I calculated the mean nearest-neighbour distance and density of 13 crystals that contain strontium with PBE in VASP 6.6.1. The results are in the table. PBE usually overestimates volumes slightly, and the densities are correspondingly slightly too low.

\begin{tabular}{lrr}
\hline
crystal & mean nearest-neighbour distance (Å) & density (g/cm³) \\
\hline
SrAl2S4 (Cccm) & 2.3907 & 2.7 \\
SrZn2Ga2 (P4/nmm) & 2.7438 & 5.7 \\
Sr2H3NO6 (P-62m) & 1.3530 & 3.4 \\
SrPbO3 (cubic perovskite) & 2.3226 & 7.2 \\
Sr2NbSnO6 (P4/mmm) & 2.2078 & 5.7 \\
SrAg4TeC (R3m) & 2.6211 & 7.3 \\
BaSrZrHfO6 (Pmmm) & 2.2583 & 6.7 \\
SrZr2PbO6 (P4/mmm) & 2.2584 & 6.5 \\
CsSrBrCl2 (P4/mmm) & 3.1279 & 3.1 \\
Sr2Zr2GaIr4 (C2/m) & 2.7084 & 10.5 \\
Sr2Bi (I4/mmm) & 3.4533 & 5.3 \\
Sr2ZrO4 (I4/mmm) & 2.1831 & 5.0 \\
SrCaTi2O6 (Cmcm) & 2.0815 & 4.5 \\
\hline
\end{tabular}

Across these crystals, the mean nearest-neighbour distance says little about the density. Of the crystals in the table, Sr2Zr2GaIr4 has the highest density, 10.5 g/cm³, and SrAl2S4 the lowest density, 2.7 g/cm³.